## Films with (100) faces: minimum direct gap, electron affinity and ionisation energy

The table below lists the minimum direct gap, electron affinity and ionisation energy of 9 films with (100) faces, all calculated with PBE0@PBE in GPAW. Before these calculations, all structures were relaxed with LDA.

| crystal | crystal structure | film | minimum direct gap (eV) | electron affinity (eV) | ionisation energy (eV) |
|---|---|---|---|---|---|
| CO2(100) | P4_12_12 | 4.0 Å | 7.5 | 2.136 | 9.645 |
| Li2Bi2Se3S(100) | Imm2 | 8.4 Å | 1.9 | 3.658 | 5.492 |
| ZnO(100) | P4_2/mnm | 5.6 Å | 4.0 | 3.195 | 7.245 |
| LiAgS(100) | Cmcm | 4.5 Å | 4.3 | 2.556 | 6.683 |
| HfO2(100) | P4_2/nmc | 3.5 Å | 6.4 | 1.139 | 7.525 |
| IrSbS(100) | Pmn2_1 | 3.8 Å | 1.5 | 4.224 | 5.624 |
| InHO2(100) | Pmn2_1 | 8.1 Å | 4.1 | 3.767 | 7.862 |
| ZnHgF4(100) | Cmmm | 14.0 Å | 4.3 | 5.643 | 9.952 |
| SiGeO4(100) | Pmn2_1 | 5.5 Å | 5.8 | 4.062 | 9.797 |

Taken across the table, the crystals with the higher ionisation energy mostly show the larger minimum direct gap too. Compare ZnHgF4(100) and HfO2(100). Although ZnHgF4(100) has the higher ionisation energy (9.952 eV, with 7.525 eV for HfO2(100)), its minimum direct gap is smaller, at 4.3 eV against 6.4 eV. Of the crystals listed, CO2(100) has the largest minimum direct gap, at 7.5 eV, whilst IrSbS(100) has the smallest, at 1.5 eV.